The following table gathers calculated values of the mean nearest-neighbour distance and band gap for 7 films that contain zirconium. All of them come from PBE calculations carried out in SIESTA 5.4.2.

| crystal | crystal structure | film | mean nearest-neighbour distance (Å) | band gap (eV) |
|---|---|---|---|---|
| ZrO2(001) | I4_1/amd | 16.2 Å | 2.0873 | 2.943 |
| ZrTiO4(001) | P2/c | 7.6 Å | 1.9291 | 2.462 |
| ZrPtGe2(010) | Pmn2_1 | 12.5 Å | 2.6447 | 0.000 |
| Zr3N2(0001) | R-3c | 10.4 Å | 2.1864 | 0.000 |
| ZrHfN2(110) | P4/mmm | 9.1 Å | 2.2250 | 0.000 |
| Zr4Zn2CoPd(110) | – | 10 Å, Co at the surface | 2.7300 | 0.000 |
| ZrSb(001) | – | 8 Å, Sb at the surface | 2.9081 | 0.000 |

On the whole, the band gap is smaller in crystals whose mean nearest-neighbour distance is larger, although not in every case. One exception is ZrO2(001): its mean nearest-neighbour distance of 2.0873 Å is larger than that of ZrTiO4(001) (1.9291 Å), but its band gap, 2.943 eV, is larger than the 2.462 eV of ZrTiO4(001). The mean nearest-neighbour distance spans a range from 1.9291 Å for ZrTiO4(001) to 2.9081 Å for ZrSb(001).